**Table of lattice parameter b, estimated Vickers hardness and transverse speed of sound for crystals of space group P1 that contain antimony**

The table lists the lattice parameter b, estimated Vickers hardness and transverse speed of sound of 6 crystals of space group P1 that contain antimony. All values were calculated with PET-OMAD-S in UPET 0.3.1.

```
crystal,b (Å),estimated Vickers hardness (GPa),transverse speed of sound (km/s)
Ga7Sb3As2P2,7.0755,5.31,2.591
Ga7Sb3As3P,7.1197,5.23,2.544
Ga4In2SbAs3P2,7.1000,4.79,2.471
Ga4In2Sb3AsP2,7.2672,4.36,2.329
Al3Ga2InSb6,7.5688,3.75,2.237
AlGa2In3Sb6,7.7178,3.19,1.968
```

The lattice parameter b of AlGa2In3Sb6 is 7.7178 Å, the largest in the table. The lattice parameter b of Ga7Sb3As2P2 is 7.0755 Å, the smallest. The table shows an inverse link. A larger lattice parameter b mostly comes with a lower estimated Vickers hardness. The tendency fails for Ga7Sb3As3P and Ga4In2SbAs3P2. Of the two, Ga7Sb3As3P has the larger lattice parameter b, with 7.1197 Å against 7.1000 Å. But the estimated Vickers hardness of Ga7Sb3As3P is higher: 5.23 GPa against 4.79 GPa.